Calculations with BLYP in VASP 6.6.1 provided the density and mean nearest-neighbour distance for the 6 crystals that contain nitrogen in the following table. From the formula alone follows the mean atomic mass, so this column is not a calculated result.

<table>
<tr><th>crystal</th><th>structure</th><th>mean atomic mass (u)</th><th>density (g/cm³)</th><th>mean nearest-neighbour distance (Å)</th></tr>
<tr><td>GaAlN2</td><td>P3m1</td><td>31.18</td><td>4.5</td><td>1.936</td></tr>
<tr><td>MgZrN2</td><td>P3m1</td><td>35.89</td><td>4.5</td><td>2.110</td></tr>
<tr><td>V4N</td><td>Pm-3m</td><td>43.55</td><td>5.8</td><td>2.152</td></tr>
<tr><td>Ti3AlN</td><td>Pm-3m</td><td>36.92</td><td>4.2</td><td>2.258</td></tr>
<tr><td>ZrHf3N4</td><td>Pmmm</td><td>85.34</td><td>11.6</td><td>2.284</td></tr>
<tr><td>Zr2CN</td><td>P4/mmm</td><td>52.12</td><td>6.6</td><td>2.352</td></tr>
</table>

In general, a larger mean nearest-neighbour distance goes with a higher mean atomic mass in this table, though not in every case. Compared with V4N, Ti3AlN has the larger mean nearest-neighbour distance (2.258 Å against 2.152 Å), but its mean atomic mass, 36.92 u, is lower than the 43.55 u of V4N.